The table below lists the net spin moments per atom of 10 crystals of space group P-1 that contain oxygen, calculated with r2SCAN in VASP. All calculations start from structures that had already been relaxed with PBE+U. The mean atomic mass in the table is not a calculated result. It follows directly from the formula.

```
crystal	net moment per atom (μB)	mean atomic mass (u)
Na2CoC2O6	0.00	20.4
V2Ni3P2O14	0.19	26.9
V6Cr2CoO18	0.33	28.0
V7ZnO12	0.15	30.7
K4CoGe2O7	0.21	33.8
V3Cd2NiO8	0.50	40.3
VCu4O4	0.11	41.0
Rb3VMn2O6	0.00	42.8
Rb4CoGe2O7	0.21	47.0
Cs4CoGe2O7	0.21	60.6
```

Although the mean atomic mass is almost the same for V3Cd2NiO8 and VCu4O4, at 40.3 u and 41.0 u, the net spin moment per atom differs clearly: 0.50 μB against 0.11 μB. The net spin moment per atom does not follow the mean atomic mass in any clear way here.